## Calculated c-axis thermal expansion coefficient at 300 K, elastic constant C12 and minimum direct gap of crystals of three elements

This table collects PBEsol results for the c-axis thermal expansion coefficient at 300 K, elastic constant C12 and minimum direct gap of 12 crystals of three elements. I performed the calculations with VASP.

| crystal | c-axis thermal expansion coefficient at 300 K (×10⁻⁶/K) | C12 (GPa) | minimum direct gap (eV) |
|---|---|---|---|
| K2PdBr4 (P4/mmm) | 74 | 4.88 | 1.184 |
| RbInTe2 (I4/mcm) | 16 | 10.58 | 1.301 |
| RbBrO3 (R3m) | 43 | 12.87 | 3.702 |
| K3Cu3P2 (R-3m) | 8 | 14.25 | 1.297 |
| RbYTe2 (R-3m) | 23 | 15.43 | 2.011 |
| Sr2PI (R-3m) | 24 | 18.00 | 1.532 |
| NaSrP (P-62m) | 18 | 19.91 | 1.252 |
| RbScS2 (R-3m) | 17 | 27.62 | 2.434 |
| SrCN2 (R-3m) | −1 | 36.25 | 4.174 |
| MgHgSe2 (P3m1) | 1 | 43.36 | 0.252 |
| Al3SbP2 (P3m1) | 3 | 45.31 | 0.702 |
| CaMgO2 (R-3m) | 11 | 81.65 | 4.332 |

- Of all entries, K2PdBr4 has the largest c-axis thermal expansion coefficient at 300 K (74 ×10⁻⁶/K) and SrCN2 the smallest (-1 ×10⁻⁶/K).
- Crystals with a higher elastic constant C12 tend to have a smaller c-axis thermal expansion coefficient at 300 K.
- An exception: Sr2PI has a higher elastic constant C12 than RbInTe2 (18.00 GPa against 10.58 GPa), yet its c-axis thermal expansion coefficient at 300 K of 24 ×10⁻⁶/K is larger than the 16 ×10⁻⁶/K of RbInTe2.